Minimum direct gaps computed for crystals that contain germanium

Using CP2K at the PBEsol level, we obtain the minimum direct gaps for 7 crystals that contain germanium. The table below summarizes them. A relaxation with r2SCAN precedes these calculations and fixes the crystal structures. The calculations do not produce the mean atomic mass. We obtain it from the formula.

```
crystal          minimum direct gap (eV)  mean atomic mass (u)
Li4GeCO6 (C2)                       4.36                  17.4
Si3GeO8 (P2/m)                      3.92                  23.7
Zr6TiGeO16 (C2)                     3.63                  38.5
ZrTi2GeO8 (Cm)                      2.88                  32.3
HfGeO4 (P2_1/c)                     2.54                  52.5
Ge3SnO8 (Immm)                      1.18                  38.7
Cs3AuGe4 (Pmmn)                     0.93                 110.8
```

The minimum direct gap spans a range from 0.93 eV for Cs3AuGe4 to 4.36 eV for Li4GeCO6. Crystals with a larger minimum direct gap mostly have a lower mean atomic mass. Zr6TiGeO16 and ZrTi2GeO8 depart from the trend. With a minimum direct gap of 3.63 eV, Zr6TiGeO16 exceeds ZrTi2GeO8 (2.88 eV), yet the mean atomic mass of Zr6TiGeO16, 38.5 u, is higher than that of ZrTi2GeO8, 32.3 u.